# Calculated density of states near the Fermi level and volume per atom of crystals of space group Amm2

This table holds the density of states near the Fermi level and volume per atom that I calculated for 11 crystals of space group Amm2. The calculations were done with r2SCAN in VASP. I did not calculate the mean atomic mass. It is taken from the formula of each crystal.

| crystal | DOS within 0.2 eV of the Fermi level (states/eV per atom) | volume per atom (Å³) | mean atomic mass (u) |
|---|---|---|---|
| TiTaNb2Co4 | 0.81 | 13.61 | 81.3 |
| Y3Mg3Ag2Hg | 0.98 | 23.61 | 84.0 |
| Pd5IrSi2Ge | 0.35 | 14.68 | 94.8 |
| TiAl3CuPt | 0.43 | 14.47 | 64.6 |
| NiIrGe | 0.63 | 13.40 | 107.8 |
| Cu2AgSn | 0.25 | 15.79 | 88.4 |
| TaW3Mo2 | 0.40 | 16.17 | 154.1 |
| Pd4Pt2Si3 | 0.19 | 14.36 | 100.0 |
| PtRu2W | 0.71 | 14.60 | 145.3 |
| In2Cu3Ag | 0.23 | 15.88 | 88.0 |
| IrRu5WMo | 0.80 | 14.13 | 122.2 |

The largest value of volume per atom in this set, 23.61 Å³, is that of Y3Mg3Ag2Hg. The smallest, 13.40 Å³, is that of NiIrGe. I see no clear relation between the volume per atom and the density of states near the Fermi level in this table.